A comparison of surface energy and electron affinity across films that contain gallium

For 12 films that contain gallium, the surface energy and electron affinity were calculated with PBE, using VASP, and the results are collected in the following table.

```
crystal           crystal structure    film  surface energy (J/m²)  electron affinity (eV)
ScAlGaN3(11-20)                P3m1   7.6 Å                  2.267                    3.26
GaN(110)                zinc blende   4.8 Å                  1.771                    4.35
AlGaIn2N4(010)                   Cm   8.4 Å                  1.405                    4.51
ScGaO3(100)                    Pnma  10.8 Å                  1.297                    3.76
Ga2CS(11-20)                    R3m   5.3 Å                  1.060                    4.42
Ga2InAsP2(100)                 Imm2   6.1 Å                  0.628                    4.63
Al2Ga2AsP3(010)                  Cm   3.9 Å                  0.562                    3.76
Ga3AsP2(11-20)                 P3m1   3.9 Å                  0.505                    3.65
Ga3In2As5(11-20)                R3m   8.4 Å                  0.451                    3.99
AlGaO3(100)                    C2/m  11.9 Å                  0.419                    4.03
K3GaP2(110)                    C2/c  14.6 Å                  0.200                    2.30
GaInAsN(11-20)                 P3m1   3.7 Å                 −0.127                    3.83
```

The surface energy ranges from −0.127 J/m² for GaInAsN(11-20) to 2.267 J/m² for ScAlGaN3(11-20). The electron affinity and the surface energy show no discernible correlation here.

A similar electron affinity does not guarantee a similar surface energy: ScGaO3(100) and GaInAsN(11-20), at 3.76 eV and 3.83 eV, have a surface energy of 1.297 J/m² and −0.127 J/m² respectively. Separating out the 5 crystals that contain arsenic gives a mean surface energy of 0.404 J/m² for this group and 1.203 J/m² for the others.